Maximum zone-centre phonon frequency without LO shift and formation energy in crystals of space group P-6

Calculations with PET-OMat-S in UPET give the maximum zone-centre phonon frequency without LO shift and formation energy shown here. The set holds 10 crystals of space group P-6.

```
crystal      max. phonon at Γ, no LO shift (cm⁻¹)  formation energy (eV/atom)
Zr3Si3N8                                   922.90                      -1.139
V3In3N8                                    879.33                      -0.229
Ti3Si3N8                                   930.66                      -1.169
TiTa2N3                                    668.43                      -1.312
Ti3Co3Si2Ge                                408.21                      -0.730
Hf3Si3N8                                   938.21                      -1.203
HfVN2                                      694.67                      -1.235
Ge3Sn3N8                                   810.50                       0.118
Ca2Hg2CS                                   327.47                      -0.121
TaMoN2                                     669.10                      -0.811
```

At the top of the range is Ge3Sn3N8, with the highest formation energy: 0.118 eV/atom. At the bottom is TiTa2N3, with -1.312 eV/atom. Formation energy and maximum zone-centre phonon frequency without LO shift do not follow each other in any clear way in this set. Split the table in two. The 4 crystals that contain silicon average -1.060 eV/atom in formation energy, the others -0.598 eV/atom.